**Crystals of space group P3m1: calculated mean nearest-neighbour distance and density**

The mean nearest-neighbour distance and density of 14 crystals of space group P3m1 have been calculated with PBEsol, using VASP 6.6.1. The results are collected in the following table. The mean atomic mass is included for reference and follows from the formula rather than from the calculations. These calculations do not establish that all of the crystals can be made. Some of them exist only on paper.

```
crystal,mean atomic mass (u),mean nearest-neighbour distance (Å),density (g/cm³)
TiTa2AlCo8,75.68,2.4285,10.60
SrInCdSb2,111.67,3.0047,6.03
LaInO3,60.35,2.2559,7.03
TaSi4C5,35.33,1.9116,5.30
In3TlAs4,106.07,2.6471,6.13
Cd6Te2Se3S,99.89,2.6404,5.61
Al3InN4,31.47,1.9139,4.49
Ga6Sb5As,91.84,2.5962,5.52
AlIn4BAs6,78.88,2.4652,5.26
Ta2Nb3VN6,64.63,2.1827,10.41
ZrTi2CN2,37.83,2.1556,6.04
NbAl2Si5C4,27.94,2.1259,4.13
TaNb3Cr8,72.97,2.5364,8.99
Al5In3P8,45.45,2.4053,3.40
```

A tendency is seen for the mean atomic mass to rise with the mean nearest-neighbour distance: a larger mean nearest-neighbour distance mostly goes with a higher mean atomic mass. Against the trend, a larger mean nearest-neighbour distance is found for NbAl2Si5C4 than for TaSi4C5 (2.1259 Å and 1.9116 Å), whereas the mean atomic mass of NbAl2Si5C4 is lower: 27.94 u, compared with 35.33 u. The largest mean nearest-neighbour distance in the table is found for SrInCdSb2 (3.0047 Å), the smallest for TaSi4C5 (1.9116 Å).